Calculations with PBEsol in VASP give the refractive index, birefringence and effective hole mass for the 17 crystals that contain calcium in the table below.

```json
[
  {"crystal": "CaTe (rock salt)", "long-wavelength refractive index": 2.62, "birefringence, extraordinary less ordinary index": 0.000, "hole mass (mₑ)": 0.304},
  {"crystal": "CaAlAsO (P6_3mc)", "long-wavelength refractive index": 2.58, "birefringence, extraordinary less ordinary index": -0.465, "hole mass (mₑ)": 0.322},
  {"crystal": "CaMg3Se4 (Pm-3m)", "long-wavelength refractive index": 2.58, "birefringence, extraordinary less ordinary index": 0.000, "hole mass (mₑ)": 0.320},
  {"crystal": "Ca3SeS2 (P-6m2)", "long-wavelength refractive index": 2.34, "birefringence, extraordinary less ordinary index": 0.061, "hole mass (mₑ)": 0.668},
  {"crystal": "Ca2MgS3 (P-3m1)", "long-wavelength refractive index": 2.32, "birefringence, extraordinary less ordinary index": 0.006, "hole mass (mₑ)": 0.499},
  {"crystal": "CaSiN2 (I-42d)", "long-wavelength refractive index": 2.25, "birefringence, extraordinary less ordinary index": -0.033, "hole mass (mₑ)": 1.272},
  {"crystal": "Sr3CaS4 (Pm-3m)", "long-wavelength refractive index": 2.23, "birefringence, extraordinary less ordinary index": 0.000, "hole mass (mₑ)": 0.487},
  {"crystal": "CaMgAlAgS4 (I-4)", "long-wavelength refractive index": 2.22, "birefringence, extraordinary less ordinary index": -0.098, "hole mass (mₑ)": 1.925},
  {"crystal": "Ca2ScTaO6 (Fm-3m)", "long-wavelength refractive index": 2.19, "birefringence, extraordinary less ordinary index": 0.000, "hole mass (mₑ)": 1.251},
  {"crystal": "Na3CaLuSe4 (P-43m)", "long-wavelength refractive index": 2.09, "birefringence, extraordinary less ordinary index": 0.000, "hole mass (mₑ)": 1.095},
  {"crystal": "Na3CaLaSe4 (P-43m)", "long-wavelength refractive index": 2.09, "birefringence, extraordinary less ordinary index": 0.000, "hole mass (mₑ)": 1.351},
  {"crystal": "Ca2HfO4 (I4/mmm)", "long-wavelength refractive index": 2.04, "birefringence, extraordinary less ordinary index": 0.055, "hole mass (mₑ)": 1.357},
  {"crystal": "Ca2SiO4 (I4/mmm)", "long-wavelength refractive index": 1.95, "birefringence, extraordinary less ordinary index": 0.009, "hole mass (mₑ)": 1.114},
  {"crystal": "Ca2MgO3 (P-3m1)", "long-wavelength refractive index": 1.94, "birefringence, extraordinary less ordinary index": -0.003, "hole mass (mₑ)": 0.879},
  {"crystal": "CaCrO4 (I4_1/amd)", "long-wavelength refractive index": 1.92, "birefringence, extraordinary less ordinary index": 0.117, "hole mass (mₑ)": 4.758},
  {"crystal": "CaCN2 (R-3m)", "long-wavelength refractive index": 1.86, "birefringence, extraordinary less ordinary index": 0.511, "hole mass (mₑ)": 0.821},
  {"crystal": "CaHF (half-Heusler)", "long-wavelength refractive index": 1.71, "birefringence, extraordinary less ordinary index": 0.000, "hole mass (mₑ)": 2.117}
]
```

The effective hole mass is largest for CaCrO4, at 4.758 mₑ, and smallest for CaTe, at 0.304 mₑ. If we compare two crystals, the one with the higher refractive index will in most cases have the smaller effective hole mass. One exception: CaMgAlAgS4 has a higher refractive index than CaCN2 (2.22 against 1.86), while its effective hole mass is larger (1.925 mₑ against 0.821 mₑ). With refractive indices of 1.95 and 1.92, Ca2SiO4 and CaCrO4 are almost alike in this respect, yet the effective hole mass is 1.114 mₑ for the one and 4.758 mₑ for the other. Whether all of these crystals can be made is not something these calculations reveal. Some exist only on paper.